For 13 crystals that contain silicon, the table gives elastic constant C33, elastic constant C11 and elastic constant C12. The values come from PET-MAD-S 1.6 calculations that I run in UPET.

```
crystal,C33 (GPa),C11 (GPa),C12 (GPa)
SiGe5N8 (R-3m),566.1,530,127.31
TaSi8SnC10 (R3m),479.4,412,97.24
Al2CuSiN4 (P-6m2),274.6,375,255.99
Zr2TaSi3C6 (P3m1),410.5,334,96.25
SiGe4SnN8 (R3m),523.5,489,128.14
YFe2Si2 (I4/mmm),188.6,250,80.95
SrSiN2 (P4/nmm),229.3,249,206.36
ZrSi5N8 (I-4),274.0,265,299.21
HfSiSe (P4/nmm),64.3,229,71.23
NbSiSnC (P3m1),357.3,108,104.30
HfNbSi (P3m1),221.2,181,75.61
Si3Ge4Pb2C (R3m),121.3,75,53.00
NbW2Si5Ge (I4mm),438.6,322,105.01
```

The elastic constant C33 ranges from 64.3 GPa for HfSiSe up to 566.1 GPa for SiGe5N8. As a rule, though not a strict one, a crystal with a higher elastic constant C11 also has a higher elastic constant C33. Compare YFe2Si2 with NbSiSnC. The elastic constant C11 is 250 GPa for YFe2Si2 and 108 GPa for NbSiSnC. The elastic constant C33 is 188.6 GPa and 357.3 GPa. So YFe2Si2 has the higher elastic constant C11 and yet the lower elastic constant C33. Al2CuSiN4 and NbW2Si5Ge break the trend too: Al2CuSiN4 has the higher elastic constant C11 (375 GPa against 322 GPa), yet its elastic constant C33 of 274.6 GPa is lower than the 438.6 GPa of NbW2Si5Ge. The crystals that contain tin (3 of them) have a mean elastic constant C33 of 453.4 GPa, the others one of 278.9 GPa.